## Table of density of states near the Fermi level and mean nearest-neighbour distance for films with (11-20) faces

This table records the density of states near the Fermi level and mean nearest-neighbour distance calculated for 9 films with (11-20) faces. VASP was used with PBE throughout.

| crystal | crystal structure | film | DOS within 0.2 eV of the Fermi level (states/eV per atom) | mean nearest-neighbour distance (Å) |
|---|---|---|---|---|
| Si3C(11-20) | R3m | 5.1 Å | 0.4 | 1.986 |
| Si5C(11-20) | – | 7 Å, Si at the surface | 0.2 | 2.109 |
| HfMoN2(11-20) | P-6m2 | 8.9 Å | 0.5 | 2.124 |
| InNi4Sb(11-20) | P-6m2 | 8.6 Å | 0.8 | 2.536 |
| ZnInNiSb(11-20) | P3m1 | 6.4 Å | 0.7 | 2.556 |
| AgRu(11-20) | WC type | 6.7 Å | 1.1 | 2.556 |
| AgW2(11-20) | CdI2 type | 4.6 Å | 1.0 | 2.596 |
| HfGa(11-20) | WC type | 10.9 Å | 0.8 | 2.863 |
| CaLaMg2(11-20) | – | 7 Å, La at the surface | 1.5 | 3.352 |

No crystal in the table had a mean nearest-neighbour distance above that of CaLaMg2(11-20), which was 3.352 Å, or below that of Si3C(11-20), which was 1.986 Å. In most cases, a larger mean nearest-neighbour distance went with a higher density of states near the Fermi level. One counterexample was HfGa(11-20), whose mean nearest-neighbour distance of 2.863 Å was larger than that of AgRu(11-20), at 2.556 Å. Its density of states near the Fermi level, 0.8 states/eV per atom, was nevertheless lower than the 1.1 states/eV per atom found for AgRu(11-20).